Calculations with PBE+D3(BJ) in the unnamed code supply the distance to the site's neighbours and change in volume per atom of the 7 point defects in crystals that contain tellurium gathered in the following table.

```
crystal,crystal structure,defect,mean distance to neighbours (Å),change in volume (%)
Ta2Mo2Te3S5,Cm,25% In,2.554,3.15
NbWTe2Se2,P-6m2,"Br-doped, cell of 24 atoms",2.628,0.00
Bi2TeI,R-3m,25% Cl,2.843,-0.69
TaW3Te2S6,P3m1,"Sb-doped, cell of 36 atoms",3.007,-0.25
Mo3TeSeS4,Cm,"I-doped, cell of 45 atoms",2.703,2.23
Te6Br2O11,Cmcm,"S-doped, cell of 38 atoms",3.527,-0.32
CrSiTe3,R-3,"I-doped, cell of 30 atoms",2.750,0.13
```

- At the top of the range in distance to the site's neighbours stands S-doped Te6Br2O11 with 3.527 Å, while Ta2Mo2Te3S5 with 25% In, with 2.554 Å, sits at the bottom.
- Crystals with a larger change in volume per atom mostly have a smaller distance to the site's neighbours.
- For Sb-doped TaW3Te2S6, the change in volume per atom of -0.25 % exceeds the -0.69 % of Bi2TeI with 25% Cl, yet its distance to the site's neighbours is larger, 3.007 Å against 2.843 Å, contrary to the trend.